Each row holds one of 9 crystals that contain magnesium, together with its band gap and effective electron mass. The values come from WC calculations run in FLEUR MaX-R8.1. The geometries come from an earlier relaxation with PBE.

| crystal | band gap (eV) | electron mass (mₑ) |
|---|---|---|
| Mg2AsI (R3m) | 0.6 | 0.146 |
| MgZnO2 (P3m1) | 1.6 | 0.239 |
| MgZnO2 (R-3m) | 2.3 | 0.257 |
| Mg3ZnO4 (Cmmm) | 3.1 | 0.293 |
| BaMg2AsP (P4mm) | 1.1 | 0.358 |
| CsMgCl3 (P6_3/mmc) | 5.0 | 0.379 |
| MgAgF3 (cubic perovskite) | 1.9 | 0.439 |
| MgZnF4 (Cmmm) | 4.8 | 0.507 |
| Mg2TiSiO6 (R3) | 3.4 | 2.066 |

Of all entries, Mg2TiSiO6 has the largest effective electron mass (2.066 mₑ) and Mg2AsI the smallest (0.146 mₑ). Sorting by band gap brings out a trend: the effective electron mass is mostly larger where the band gap is larger, even if not in every case. Against this tendency, MgZnO2 (R-3m) has a larger band gap than BaMg2AsP (2.3 eV against 1.1 eV) but a smaller effective electron mass (0.257 mₑ against 0.358 mₑ). Likewise, Mg3ZnO4 has a larger band gap than MgAgF3 (3.1 eV and 1.9 eV, respectively), while its effective electron mass is smaller than that of MgAgF3 (0.293 mₑ against 0.439 mₑ).